### Calculated bulk modulus, c-axis phonon-limited resistivity at 300 K, longitudinal speed of sound and Poisson's ratio for crystals of space group P-6m2

This data set contains 11 crystals of space group P-6m2. For each, the unnamed code with PBEsol provides the calculated bulk modulus, c-axis phonon-limited resistivity at 300 K, longitudinal speed of sound and Poisson's ratio.

```
crystal    bulk modulus (GPa)  c-axis phonon-limited resistivity at 300 K (μΩ cm)  longitudinal speed of sound (km/s)  Poisson's ratio
InAg6Sn                102.69                                                   7                               3.773            0.360
NbMoSiC                233.55                                                  38                               7.242            0.296
TaCo6W                 295.28                                                  11                               6.124            0.284
Ta2P3                  161.66                                                  65                               5.480            0.274
ZrHfNb2N4              302.13                                                  18                               7.403            0.262
VMo3N4                 373.64                                                  36                               8.742            0.260
Zr3HfN4                268.39                                                   7                               7.354            0.245
TaNb3N4                347.20                                                  15                               7.858            0.244
Ta2NbCN2               333.92                                                  66                               7.027            0.232
TiMo2CN2               346.48                                                 112                               9.174            0.220
W2MoC3                 396.62                                                  12                               7.546            0.215
```

InAg6Sn shows the lowest bulk modulus (102.69 GPa), while W2MoC3 shows the highest (396.62 GPa). Crystals with a higher bulk modulus mostly have a higher longitudinal speed of sound as well.

W2MoC3 and TiMo2CN2 run against this tendency: W2MoC3 has the higher bulk modulus (396.62 GPa against 346.48 GPa), yet its longitudinal speed of sound is lower (7.546 km/s against 9.174 km/s). The 6 crystals that contain nitrogen have a mean bulk modulus of 328.63 GPa. The others average 237.96 GPa.

These calculations do not show whether all of these crystals can be made, and some exist only on paper.